### Density of states near the Fermi level and maximum atomic spin moment of crystals of space group Fm-3m, as calculated

Let's start with the table. It holds the density of states near the Fermi level and maximum atomic spin moment of 6 crystals of space group Fm-3m, all computed with revPBE in FLEUR MaX-R8.1. The crystal structures were relaxed beforehand with PBEsol, and these calculations start from those structures.

| crystal | DOS within 0.2 eV of the Fermi level (states/eV per atom) | max. spin moment of an atom (μB) |
|---|---|---|
| La2ScRuO6 | 0.338 | 0.677 |
| BaSrRu2O6 | 0.485 | 1.005 |
| K2MoCl6 | 0.574 | 1.462 |
| Ni7Cu | 1.322 | 0.621 |
| Ni7Pd | 1.562 | 0.740 |
| Ni7Au | 1.640 | 0.706 |

Sorting by density of states near the Fermi level tells you little about the maximum atomic spin moment. The two don't follow each other in any obvious way in this set. The density of states near the Fermi level is highest for Ni7Au (1.640 states/eV per atom) and lowest for La2ScRuO6 (0.338 states/eV per atom).